### Work function and net spin moment per atom for a set of films with (110) faces

The following table gives calculated values of work function and net spin moment per atom for 10 films with (110) faces. All values were obtained with RPBE in SIESTA 5.4.2. Prior to these calculations, all structures were relaxed with PBE.

```
crystal,crystal structure,film,work function (eV),net moment per atom (μB)
MnNi2Sn(110),Heusler,8.6 Å,4.059,1.11
NiAu2Pd(110),P4/mmm,8.3 Å,4.767,0.20
Fe4Ni3(110),C2/m,11.8 Å,4.115,1.82
VCo2Si(110),Heusler,4.0 Å,4.241,0.22
ZrCrRu2(110),P4/mmm,6.7 Å,3.708,0.53
FeNi(110),P4mm,7.1 Å,3.927,1.73
MnZnPd2(110),Pmmm,9.0 Å,4.231,1.12
CrAu4(110),I4/m,9.3 Å,4.516,0.82
Cr3Se4(110),C2/m,3.5 Å,4.769,1.43
Ti2MnCo(110),P4/mmm,8.4 Å,3.725,0.29
```

The net spin moment per atom is largest for Fe4Ni3(110), at 1.82 μB, and smallest for NiAu2Pd(110), at 0.20 μB. No clear relation between the work function and the net spin moment per atom is evident in this table. NiAu2Pd(110) and Cr3Se4(110) have nearly the same work function, 4.767 eV and 4.769 eV, yet clearly different values of net spin moment per atom, 0.20 μB and 1.43 μB.